I ran PET-OMAD-S calculations in UPET 0.3.1 for 11 crystals of four elements, and the table collects their volume per atom, Debye temperature and longitudinal speed of sound.

```
crystal            volume per atom (Å³)  elastic Debye temperature (K)  longitudinal speed of sound (km/s)
ZrTiTa2N4 (Pmm2)                  10.48                            565                                 6.6
ZrVWC2 (R3m)                      11.95                            484                                 6.2
TaNbWP3 (Cm)                      15.02                            450                                 5.9
TiTaAlW (F-43m)                   15.99                            257                                 4.4
LiMgPdSn (F-43m)                  16.58                            303                                 4.4
Ga2InAs2N (P3m1)                  20.32                            244                                 4.2
Na2In2Se3S (Cm)                   23.05                            260                                 3.9
Al3SbAsP (Imm2)                   23.91                            349                                 5.5
Zn3BeCd3Se7 (R3m)                 23.96                            233                                 4.0
GeSnTeSe (R3m)                    26.31                            217                                 3.4
CsPbI2Cl (Pmmm)                   42.07                             91                                 2.1
```

On the whole, volume per atom falls as longitudinal speed of sound rises in this table, with some exceptions. One case against the trend: for Al3SbAsP the longitudinal speed of sound is 5.5 km/s and the volume per atom is 23.91 Å³, for Ga2InAs2N the longitudinal speed of sound is 4.2 km/s and the volume per atom is 20.32 Å³. The higher longitudinal speed of sound here comes with the larger volume per atom. Of all entries, CsPbI2Cl has the largest volume per atom, at 42.07 Å³, and ZrTiTa2N4 has the smallest, at 10.48 Å³. The 3 crystals that contain tantalum have a mean volume per atom of 13.83 Å³. The others average 23.52 Å³.